### Point defects in crystals that contain oxygen: maximum shift of a host atom and density of states near the Fermi level

For 6 point defects in crystals that contain oxygen, the maximum shift of a host atom and density of states near the Fermi level were calculated with LDA, using VASP 6.6.1. The values are given in the table below.

| crystal | crystal structure | defect | max. shift of a host atom (Å) | DOS within 0.4 eV of the Fermi level (states/eV per atom) |
|---|---|---|---|---|
| SrRuO3 | Cmcm | Ru vacancy, cell of 29 atoms | 0.356 | 0.7 |
| ZnCuO2 | P3m1 | Cu vacancy, cell of 35 atoms | 1.057 | 0.6 |
| CuSnO2 | Pm | Sn vacancy (site 3 of 3), cell of 23 atoms | 0.316 | 0.4 |
| BaCu3O4 | Cmmm | Cu vacancy (site 1 of 2), cell of 31 atoms | 0.128 | 0.3 |
| CaCuO2 | P4/mmm | Cu vacancy, cell of 31 atoms | 0.130 | 0.2 |
| PbGeO3 | cubic perovskite | Ge-on-Pb antisite, cell of 40 atoms | 0.183 | 0.0 |

The largest maximum shift of a host atom in the table is found for the Cu vacancy in ZnCuO2 (1.057 Å), the smallest for the Cu vacancy in BaCu3O4 (0.128 Å). Crystals with a larger maximum shift of a host atom mostly have a higher density of states near the Fermi level as well. This does not hold for the Ge-on-Pb antisite in PbGeO3 and the Cu vacancy in BaCu3O4. The maximum shift of a host atom of the Ge-on-Pb antisite in PbGeO3 is larger (0.183 Å against 0.128 Å), but its density of states near the Fermi level is lower (0.0 states/eV per atom against 0.3 states/eV per atom).